### Computed maximum atomic spin moment and gap between filled and empty levels: point defects in crystals that contain hafnium

Each row of the table below is one of 7 point defects in crystals that contain hafnium. The columns give the maximum atomic spin moment and gap between filled and empty levels, which we calculated with PBE0 in VASP 6.6.1. As a first step, done beforehand, the crystal structures had been relaxed with PBEsol.

```
crystal     crystal structure                      defect  max. spin moment of an atom (μB)  gap between filled and empty levels (eV)
ZrHf3O8                  Pmm2  Ta-doped, cell of 24 atoms                             0.742                                       2.0
Zr3HfO8                 I-42m  Ta-doped, cell of 24 atoms                             0.734                                       1.9
ZrHfO4                  P-4m2  Ta-doped, cell of 24 atoms                             0.717                                       1.7
Ba3Hf2SnO9             P4/mmm                     11.1% N                             0.609                                       0.0
Sr2HfTiO6                I4/m                     8.33% N                             0.601                                       0.0
ZrHfTi2O8                Cmm2                     12.5% P                             0.352                                       1.8
HfSiO4                  F-43m  Al-doped, cell of 24 atoms                             0.159                                       0.0
```

- Averaged over the 4 crystals that contain zirconium, the gap between filled and empty levels was 1.9 eV. Averaged over the others, it was 0.0 eV.
- The maximum atomic spin moment and the gap between filled and empty levels tended to move together. Crystals whose maximum atomic spin moment was larger mostly had a gap between filled and empty levels that was larger.
- The trend breaks for Ba3Hf2SnO9 with 11.1% N and ZrHfTi2O8 with 12.5% P. Although the maximum atomic spin moment of Ba3Hf2SnO9 with 11.1% N is larger (0.609 μB, compared with 0.352 μB for ZrHfTi2O8 with 12.5% P), the gap between filled and empty levels of Ba3Hf2SnO9 with 11.1% N is smaller (0.0 eV, compared with 1.8 eV).